For 19 crystals of the Cu3Au type, the volume per atom, product of resistivity and mean free path, bulk modulus and Drude plasma energy were obtained from PBEsol calculations in VASP 6.6.1 and are collected in the following table.

| crystal | volume per atom (Å³) | resistivity × mean free path (×10⁻¹⁶ Ω m²) | bulk modulus (GPa) | Drude plasma energy (eV) |
|---|---|---|---|---|
| Rh3Ir | 13.625 | 3.575 | 322 | 9.53 |
| PtRu3 | 13.700 | 4.056 | 336 | 8.93 |
| Rh3Ru | 13.447 | 3.932 | 310 | 8.88 |
| PdRu3 | 13.582 | 4.122 | 310 | 8.47 |
| Pt3Ir | 14.777 | 4.031 | 313 | 8.20 |
| NiPt3 | 13.969 | 4.394 | 272 | 7.16 |
| Cu3Pd | 12.232 | 7.978 | 176 | 7.01 |
| Ni3Pd | 11.523 | 4.300 | 217 | 7.00 |
| NiW3 | 14.418 | 6.391 | 296 | 6.96 |
| Cu3Pt | 12.344 | 8.651 | 197 | 6.65 |
| CuRh3 | 13.107 | 4.798 | 255 | 6.26 |
| FePt3 | 14.338 | 7.492 | 260 | 5.86 |
| CaLi3 | 26.530 | 10.233 | 15 | 5.56 |
| Fe3Cu | 10.866 | 6.296 | 173 | 5.53 |
| Al3Co | 13.314 | 11.324 | 135 | 5.49 |
| FeCu3 | 11.497 | 8.187 | 164 | 5.17 |
| AlCo3 | 10.965 | 7.748 | 206 | 4.37 |
| Fe3Si | 10.945 | 9.823 | 207 | 3.60 |
| GaFe3 | 11.646 | 17.363 | 189 | 3.32 |

The lowest bulk modulus is obtained for CaLi3, with 15 GPa, and the highest for PtRu3, with 336 GPa. Crystals with a larger product of resistivity and mean free path tend to have a lower bulk modulus. A deviation is observed for Fe3Si compared with Fe3Cu. Its product of resistivity and mean free path is larger (9.823 ×10⁻¹⁶ Ω m² against 6.296 ×10⁻¹⁶ Ω m²), but its bulk modulus (207 GPa) is higher than that of Fe3Cu (173 GPa). A further exception is found for NiW3 and Ni3Pd. Although the product of resistivity and mean free path of NiW3 is larger (6.391 ×10⁻¹⁶ Ω m² against 4.300 ×10⁻¹⁶ Ω m²), its bulk modulus is higher (296 GPa against 217 GPa). When the crystals are grouped, the 3 that contain ruthenium show a mean bulk modulus of 319 GPa, while the remainder show 212 GPa.